Crystals of three elements: formation energy, mean nearest-neighbour distance and elastic constant C12

Here are 10 crystals of three elements with their formation energy, mean nearest-neighbour distance and elastic constant C12. The values were calculated with PBEsol, using GPAW.

| crystal | formation energy (eV/atom) | mean nearest-neighbour distance (Å) | C12 (GPa) |
|---|---|---|---|
| CdHg3Te4 (P-43m) | -0.2213 | 2.8104 | 37 |
| LiGaAg2 (Heusler) | -0.2483 | 2.7083 | 77 |
| CdPbTe2 (R-3m) | -0.3023 | 3.0574 | 39 |
| TaCoSn (half-Heusler) | -0.3542 | 2.5516 | 106 |
| HgCdSe2 (P-4m2) | -0.3951 | 2.6393 | 33 |
| TaVC (P3m1) | -0.5277 | 2.0824 | 151 |
| GaInS3 (R32) | -0.5806 | 2.4799 | 83 |
| CsLiSe (P4/nmm) | -1.2071 | 2.9619 | 10 |
| GeSnO4 (P-42_1m) | -1.7289 | 1.9295 | 171 |
| BaGeO3 (cubic perovskite) | -2.2081 | 2.1227 | 105 |

The elastic constant C12 is highest for GeSnO4 (171 GPa) and lowest for CsLiSe (10 GPa). On the whole, the mean nearest-neighbour distance goes down as the elastic constant C12 goes up: where the elastic constant C12 is higher, the mean nearest-neighbour distance is mostly smaller. Compare CdPbTe2 with HgCdSe2: the elastic constant C12 is 39 GPa for CdPbTe2 and 33 GPa for HgCdSe2, so CdPbTe2 has the higher elastic constant C12. Even so, its mean nearest-neighbour distance of 3.0574 Å is larger than the 2.6393 Å of HgCdSe2. Averaged over the 3 crystals that contain cadmium, the elastic constant C12 is 36 GPa. For the remaining crystals the mean is 100 GPa.